Using GPAW with PBE0@PBE, we computed the minimum direct gaps for a set of 12 crystals of four elements, listed in the table that follows. The crystal structures were relaxed beforehand with PBE+D3(BJ). Mean atomic masses are included for reference. They come from the formulas, not from the calculations.

```
crystal             mean atomic mass (u)  minimum direct gap (eV)
InBiTeSe2 (R3m)                    121.9                     1.81
Mo2TeSe2S (P3m1)                    84.9                     2.09
Al2Ga5InS8 (P3m1)                   48.4                     2.98
Ga4In4Se5S3 (P3m1)                  76.8                     1.91
RbNaBr2O8 (R3m)                     33.0                     5.06
ZrHfSeS3 (Pm)                       74.1                     2.34
PtSn2Se4S2 (Cm)                     90.3                     2.13
GaIn3Te2Se2 (Cm)                   103.4                     1.16
ZrHfSe2S2 (P2/m)                    82.0                     2.11
Ca2CdSnCl8 (P4mm)                   49.6                     4.22
In2Sb2Te3S3 (Cm)                    95.2                     0.96
AlGaB2N4 (P-6m2)                    21.8                     4.52
```

Among these crystals, RbNaBr2O8 has the largest minimum direct gap, at 5.06 eV, while In2Sb2Te3S3 has the smallest minimum direct gap, at 0.96 eV. The minimum direct gap and the mean atomic mass pull in opposite directions. A larger minimum direct gap usually means a lower mean atomic mass. Not every crystal fits, though. PtSn2Se4S2 has a minimum direct gap of 2.13 eV against 1.91 eV for Ga4In4Se5S3, but its mean atomic mass, at 90.3 u, is higher than the 76.8 u of Ga4In4Se5S3. Of all the crystals, 4 contain tellurium. Their mean minimum direct gap is 1.50 eV, against 3.16 eV for the remaining ones.